## Table of basal-plane phonon-limited hole mobility at 300 K and basal-plane thermal expansion coefficient at 300 K for crystals of space group P3m1

This table holds calculated basal-plane phonon-limited hole mobility at 300 K and basal-plane thermal expansion coefficient at 300 K for 10 crystals of space group P3m1. The method is PBEsol, and the program is Quantum ESPRESSO. The mobility also draws on other calculations: HSE06 bands from VASP, and GGA electron–phonon couplings from Quantum ESPRESSO.

<table>
<tr><th>crystal</th><th>basal-plane phonon-limited hole mobility at 300 K (cm²/(V s))</th><th>basal-plane thermal expansion coefficient at 300 K (×10⁻⁶/K)</th></tr>
<tr><td>YScAlN3</td><td>207.48</td><td>9.0</td></tr>
<tr><td>MgZnSe2</td><td>41.83</td><td>7.7</td></tr>
<tr><td>CaAlSiH</td><td>419.03</td><td>7.5</td></tr>
<tr><td>ZnBeS2</td><td>60.47</td><td>7.3</td></tr>
<tr><td>BaAlSiH</td><td>122.45</td><td>6.9</td></tr>
<tr><td>ZnCdSeS</td><td>59.27</td><td>6.2</td></tr>
<tr><td>InAlN2</td><td>44.32</td><td>4.3</td></tr>
<tr><td>GaAlN2</td><td>50.39</td><td>3.4</td></tr>
<tr><td>AlInP2</td><td>182.15</td><td>3.4</td></tr>
<tr><td>Al2AsP</td><td>312.64</td><td>3.2</td></tr>
</table>

The basal-plane thermal expansion coefficient at 300 K ranges from 3.2 ×10⁻⁶/K for Al2AsP up to 9.0 ×10⁻⁶/K for YScAlN3. Sorting by basal-plane phonon-limited hole mobility at 300 K does not bring the basal-plane thermal expansion coefficient at 300 K into any clear order.